Crystals of space group P4/mmm and their calculated c-axis phonon-limited resistivity at 300 K and bulk modulus

The table below lists the c-axis phonon-limited resistivity at 300 K and bulk modulus of 10 crystals of space group P4/mmm, which we calculate with PBEsol in the unnamed code.

```
crystal   c-axis phonon-limited resistivity at 300 K (μΩ cm)  bulk modulus (GPa)
ZrAl6W                                                  92.5               128.4
HfNbSi2                                                 46.6               140.9
TiTaSi2                                                 42.2               147.2
Ti2CuAg                                                 40.7               132.9
Ta2CuW                                                  24.8               224.7
TiAl2Pt                                                 20.0               150.3
AuPdSn4                                                 15.2                85.7
TiAlMo2                                                 10.2               169.1
Al4Ni5Cu                                                 9.0               178.0
Al3Cu                                                    5.2                99.0
```

In this table, the c-axis phonon-limited resistivity at 300 K does not follow the bulk modulus in any clear way.